Calculated band gap and maximum atomic spin moment are given for 6 crystals that contain manganese. The calculations used BLYP and were run in Quantum ESPRESSO. The input structures were relaxed with PBE prior to this work. Mean atomic masses follow from the formula of each crystal and are not results of the calculations.

| crystal | band gap (eV) | mean atomic mass (u) | max. spin moment of an atom (μB) |
|---|---|---|---|
| MnCdTe2 (R3m) | 0.285 | 106 | 4.299 |
| K4MnZnTe4 (I222) | 1.406 | 79 | 4.162 |
| K2MnTe2 (Ibam) | 0.779 | 78 | 4.218 |
| MgMn2Se3 (Cmcm) | 0.532 | 62 | 4.092 |
| Mn4FeCo4Ni4Cu3 (I4mm) | 0.000 | 59 | 2.866 |
| TiMn2 (P6_3/mmc) | 0.000 | 53 | 0.008 |

There is a tendency for the mean atomic mass to be higher in crystals whose maximum atomic spin moment is larger, with some exceptions. The tendency does not hold for K2MnTe2 compared with K4MnZnTe4. With a larger maximum atomic spin moment (4.218 μB, against 4.162 μB for K4MnZnTe4), K2MnTe2 has a lower mean atomic mass, 78 u against 79 u. MnCdTe2 (maximum atomic spin moment 4.299 μB) and K2MnTe2 (maximum atomic spin moment 4.218 μB) are nearly matched in maximum atomic spin moment. Their mean atomic masses, 106 u and 78 u, are not.